Using VASP and HF, the density and volume per atom were calculated for 7 crystals that contain tellurium. The results are tabulated below. Unlike the other columns, the mean atomic mass is obtained from the formula rather than from the calculations.

```
crystal             density (g/cm³)  mean atomic mass (u)  volume per atom (Å³)
NbTe (WC type)                8.611                 110.3                 21.26
SiTe (P6/mmm)                 5.237                  77.8                 24.68
HgTe (zinc blende)            7.421                 164.1                 36.72
InTe (rock salt)              6.634                 121.2                 30.34
BeTe (zinc blende)            4.912                  68.3                 23.09
SnTe (CsCl type)              6.373                 123.2                 32.09
CdTe (zinc blende)            5.380                 120.0                 37.04
```

Among the crystals listed, CdTe has the largest volume per atom, at 37.04 Å³, while NbTe has the smallest, at 21.26 Å³. In general, the mean atomic mass rises with the volume per atom, though not in every case. The trend does not hold for CdTe and SnTe. Although the volume per atom of CdTe is larger (37.04 Å³ compared with 32.09 Å³), its mean atomic mass of 120.0 u is lower than the 123.2 u of SnTe. For HgTe the volume per atom is 36.72 Å³ and the mean atomic mass 164.1 u. For CdTe the values are 37.04 Å³ and 120.0 u, so only the mean atomic mass differs appreciably.